Calculated maximum atomic spin moment and density of states near the Fermi level of crystals that contain germanium

For each of 6 crystals that contain germanium, the table gives maximum atomic spin moment and density of states near the Fermi level. Values are results of PBE calculations carried out with VASP. The crystal structures had been relaxed with PBEsol before these calculations.

```
crystal,structure,max. spin moment of an atom (μB),DOS within 0.2 eV of the Fermi level (states/eV per atom)
V6AlGe,Pm-3,0.2,1.59
TiCoGe,P-62m,0.1,0.80
LuCrGe2,Cmcm,1.9,0.74
FeGe,P2_13,1.1,0.83
ScCrGe2,Cmcm,1.7,0.77
Fe3Ge,Cu3Au type,2.1,0.71
```

A higher density of states near the Fermi level mostly goes with a smaller maximum atomic spin moment in this set. A counterexample is V6AlGe against TiCoGe: its density of states near the Fermi level is higher (1.59 states/eV per atom against 0.80 states/eV per atom), but its maximum atomic spin moment of 0.2 μB is larger than the 0.1 μB of TiCoGe. Of the crystals listed, V6AlGe has the highest density of states near the Fermi level, at 1.59 states/eV per atom, and Fe3Ge the lowest, at 0.71 states/eV per atom.